The table below lists the band gaps of 8 crystals of space group R3m that contain silicon, calculated with WC in Quantum ESPRESSO 7.5. The crystal structures had been relaxed with PBE before these calculations. The column for mean atomic mass came from the formula alone, not from the calculations.

```
crystal     mean atomic mass (u)  band gap (eV)
Co2IrRuSi8                 52.99          0.000
TiSiC2                     24.99          1.225
ZrSi4GeN8                  27.73          1.262
Si4GeSnN8                  29.70          2.064
Co2PtRuSi8                 53.22          0.000
Si4GePbN8                  36.02          0.777
Co2PdRuSi8                 45.84          0.000
Co2NiRuSi8                 41.86          0.000
```

Averaged over the 4 crystals that contain ruthenium, the band gap was 0.000 eV. For the remaining crystals the mean was 1.332 eV. The mean atomic mass and the band gap mostly moved in opposite directions: where the mean atomic mass was higher, the band gap was usually smaller. Comparing Si4GeSnN8 with TiSiC2 gave an exception. Si4GeSnN8 had a higher mean atomic mass, 29.70 u against 24.99 u, and still a band gap that was larger, 2.064 eV against 1.225 eV.